Point defects in crystals that contain copper: density of states near the Fermi level and distance to the site's neighbours

12 point defects in crystals that contain copper were calculated with r2SCAN+rVV10 in the unnamed code. The table gives their density of states near the Fermi level and distance to the site's neighbours.

```
crystal     crystal structure                      defect  DOS within 0.4 eV of the Fermi level (states/eV per atom)  mean distance to neighbours (Å)
CuRh2Si               Heusler  Zn-doped, cell of 32 atoms                                                      0.349                            2.518
Cu                        fcc                     12.5% V                                                      0.476                            2.560
Cu3AsS4                 I-42m  Bi-doped, cell of 32 atoms                                                      0.331                            2.570
Al6Ni2CuPt               P3m1  Cd-doped, cell of 30 atoms                                                      0.239                            2.571
Cu3Au              Cu3Au type  Zn-doped, cell of 32 atoms                                                      0.289                            2.647
TiAlCu2               Heusler  Ag-doped, cell of 32 atoms                                                      0.406                            2.666
NiCuPdSn                 Pmmm                    12.5% Ag                                                      0.424                            2.735
Ti2Cu                  I4/mmm                      20% Ni                                                      0.656                            2.736
Ni4CuAuSn2               R-3m                      25% Co                                                      0.692                            2.792
CuPd2Sn                P4/mmm                      25% Pb                                                      0.377                            2.823
Al8NiCuMo2             P4/mmm  Sn-doped, cell of 24 atoms                                                      0.180                            2.882
Al7Cu                    P2/m  Pb-doped, cell of 32 atoms                                                      0.369                            2.954
```

Knowing the density of states near the Fermi level of an entry says little about its distance to the site's neighbours in this table. The 4 crystals that contain aluminium have a mean density of states near the Fermi level of 0.298 states/eV per atom, the others one of 0.449 states/eV per atom. The density of states near the Fermi level is highest for Ni4CuAuSn2 with 25% Co at 0.692 states/eV per atom and lowest for Sn-doped Al8NiCuMo2 at 0.180 states/eV per atom.